Below you will find 11 point defects in crystals that contain zinc. Their gap between filled and empty levels and defect formation energy were calculated with PBE, and VASP 6.6.1 was the program used.

| crystal | crystal structure | defect | gap between filled and empty levels (eV) | defect formation energy (eV) |
|---|---|---|---|---|
| Li2ZnSeO | P4/mmm | O vacancy, cell of 39 atoms | 0.000 | 3.98 |
| Zn2HgS3 | P6_3mc | Hg-on-S antisite (next to 4 Zn), cell of 36 atoms | 0.000 | 3.90 |
| Mg2Zn3CdS6 | P3m1 | S vacancy (site 2 of 6), cell of 35 atoms | 1.758 | 3.74 |
| Zn2SeS | P3m1 | Se vacancy (site 2 of 3), cell of 35 atoms | 1.363 | 3.30 |
| CsLaZnTe3 | Cmcm | Cs vacancy, cell of 35 atoms | 0.000 | 3.02 |
| ZnSiO3 | R-3 | Si-on-Zn antisite, cell of 40 atoms | 1.266 | 2.28 |
| ZnHgSiSe4 | I-4 | Si-on-Se antisite, cell of 35 atoms | 0.971 | 2.12 |
| MgZnO2 | Pmc2_1 | H interstitial, cell of 33 atoms | 0.000 | 1.58 |
| Zn3Sn2PbP6 | P-4m2 | P interstitial, cell of 25 atoms | 0.000 | 1.21 |
| ZnCdTeSe | R3m | Te-on-Se antisite, cell of 28 atoms | 0.705 | 0.49 |
| Mg3Zn2CdO6 | P3m1 | Mg-on-Zn antisite (site 1 of 2), cell of 36 atoms | 0.958 | -2.43 |

Of the crystals listed, 3 contain cadmium. Their mean gap between filled and empty levels is 1.140 eV, while the others have a mean of 0.450 eV. It is worth checking whether defect formation energy and gap between filled and empty levels are related. For these crystals, no clear link can be seen.

A note on the defects: they are neutral, and their energies are for atoms exchanged with the pure elements.